The table lists mean nearest-neighbour distance, density and density of states near the Fermi level for 9 crystals that contain lead, calculated with PBEsol in SIESTA.

| crystal | structure | mean nearest-neighbour distance (Å) | density (g/cm³) | DOS within 0.2 eV of the Fermi level (states/eV per atom) |
|---|---|---|---|---|
| NaPb | P4/mmm | 3.3890 | 6.91 | 0.45 |
| K4PbP2 | R-3m | 3.0426 | 2.73 | 0.96 |
| AgAuPb4 | I422 | 3.0190 | 12.35 | 0.36 |
| LiAg5Pb2 | Pm | 2.8945 | 10.33 | 0.27 |
| GeSnPb | Imm2 | 2.7281 | 6.63 | 0.15 |
| LiAlPbAs2 | Pmmm | 2.6493 | 5.05 | 0.48 |
| Sc3PbC | Pm-3m | 2.4463 | 6.37 | 0.50 |
| Ba2NbPbO6 | P4/mmm | 2.2169 | 7.12 | 0.07 |
| BaPbSO6 | F-43m | 1.8939 | 5.64 | 1.25 |

BaPbSO6 has the highest density of states near the Fermi level in the table, 1.25 states/eV per atom, and Ba2NbPbO6 the lowest, 0.07 states/eV per atom. Crystals with a higher density of states near the Fermi level mostly have a lower density. Compare AgAuPb4 and GeSnPb: the density of states near the Fermi level is higher for AgAuPb4 (0.36 states/eV per atom, against 0.15 states/eV per atom), but the density is higher (12.35 g/cm³, against 6.63 g/cm³). These calculations do not show whether all of these crystals can be made. Some exist only on paper.